## Calculated formation energies of crystals of two elements

Calculations with r2SCAN in GPAW 26.7.0 supply the formation energies of the 16 crystals of two elements gathered in the following table. The mean atomic mass is given by the chemical formula alone and was not calculated.

| crystal | formation energy (eV/atom) | mean atomic mass (u) |
|---|---|---|
| Al12W (Im-3) | -0.0718 | 39 |
| Nb3Al8 (C2/m) | -0.3919 | 45 |
| Cu2O (P4_32_12) | -0.3127 | 48 |
| Mo6C5 (C2/m) | -0.0184 | 58 |
| Zr3O (P6_322) | -1.5331 | 72 |
| SiSn (Pmm2) | 0.1442 | 73 |
| Nb15Sn (Pm-3m) | -0.0432 | 95 |
| Ag3Se2 (P-42_1m) | -0.0662 | 96 |
| Au2P3 (C2/m) | -0.1536 | 97 |
| In3Cu (P6_3/mmc) | 0.1433 | 102 |
| CaHg (CsCl type) | -0.5949 | 120 |
| NbTe4 (P4/mcc) | -0.3696 | 121 |
| Pd3Pt (Cu3Au type) | -0.0149 | 129 |
| NbIr (Pmma) | -0.5602 | 143 |
| PdPt (Imma) | -0.0246 | 151 |
| BaPb3 (R-3m) | -0.5052 | 190 |

Across the table, the formation energy is highest for SiSn (0.1442 eV/atom) and lowest for Zr3O (-1.5331 eV/atom). Within this set, knowing the mean atomic mass gives no clear indication of the formation energy.